## A comparison of band gaps across crystals of space group I-4m2

Calculations with PBEsol, performed in FLEUR MaX-R8.1, provide the band gaps of the 13 crystals of space group I-4m2 gathered in the following table. The geometries were taken from an earlier relaxation with r2SCAN. Unlike the other columns, the mean atomic mass is fixed by the formula and needs no calculation.

```
crystal      band gap (eV)  mean atomic mass (u)
GeBi2Te2Se2          0.000                 129.1
Hf4CN2               0.000                 107.7
Ge5Sn                0.000                  80.3
SrMnCuAs2            0.000                  71.2
Al2InAs2N            0.000                  55.4
AlGa2AsP2            1.349                  50.5
ScAlIn2N4            0.784                  44.7
Al3As2P              1.339                  43.6
YNbO4                1.880                  41.0
TiSnO4               2.372                  38.4
ScAl2InN4            1.904                  33.7
Al2BAsP2             0.648                  33.6
B3AsP2               0.982                  28.2
```

Crystals with a larger band gap tend to have a lower mean atomic mass. Among the departures from this tendency is AlGa2AsP2. Its band gap of 1.349 eV exceeds the 0.648 eV of Al2BAsP2, whereas its mean atomic mass (50.5 u) is higher than the 33.6 u found for Al2BAsP2.